## Calculated band gaps for crystals of space group R32

Calculated band gaps for 13 crystals of space group R32 are tabulated here. Method: MS2, program: VASP. Before these runs, all structures were relaxed using PBE. Only the mean atomic mass is not computed here. It is derived from the formula.

```
crystal    mean atomic mass (u)  band gap (eV)
BaAl2PbO6                  49.4          0.000
Sc2NbPbO6                  48.6          0.000
SrSc2NbO6                  36.6          0.000
BaTiAl2O6                  33.5          1.683
LaAl2BiO6                  49.8          2.733
LuGaO3                     58.5          3.254
BaHfAl2O6                  46.6          3.264
MgZrAl2O6                  26.5          4.019
LaScAl2O6                  33.4          4.209
LuAlO3                     50.0          4.631
LaYAl2O6                   37.8          4.920
LaLuAl2O6                  46.4          5.279
LuYAl2O6                   41.4          5.624
```

Of the entries, 10 contain aluminium. Their band gap averages 3.636 eV, that of the others 1.085 eV. In this set, the mean atomic mass does not follow the band gap in any clear way.